### Maximum shift of a host atom and density of states near the Fermi level for a set of hydrogen interstitials

This table covers 7 hydrogen interstitials. The maximum shift of a host atom and density of states near the Fermi level shown for each were calculated with PBEsol, with VASP as the code.

| crystal | crystal structure | defect | max. shift of a host atom (Å) | DOS within 0.4 eV of the Fermi level (states/eV per atom) |
|---|---|---|---|---|
| Al12W | Im-3 | H interstitial, cell of 27 atoms | 0.02 | 0.3 |
| Zr3CN2 | P-3m1 | H interstitial, cell of 25 atoms | 0.10 | 0.3 |
| Y2NiRu3 | R-3m | H interstitial, cell of 25 atoms | 0.11 | 0.9 |
| WSiGe | I4mm | H interstitial, cell of 28 atoms | 0.15 | 0.2 |
| TiP | P6_3/mmc | H interstitial, cell of 33 atoms | 0.17 | 0.4 |
| KTiO3 | P4mm | H interstitial, cell of 31 atoms | 0.50 | 0.4 |
| In2PN | R3m | H interstitial, cell of 29 atoms | 0.69 | 0.1 |

We see no clear link between the maximum shift of a host atom and the density of states near the Fermi level for these crystals. The density of states near the Fermi level is highest for the H interstitial in Y2NiRu3 (0.9 states/eV per atom) and lowest for the H interstitial in In2PN (0.1 states/eV per atom).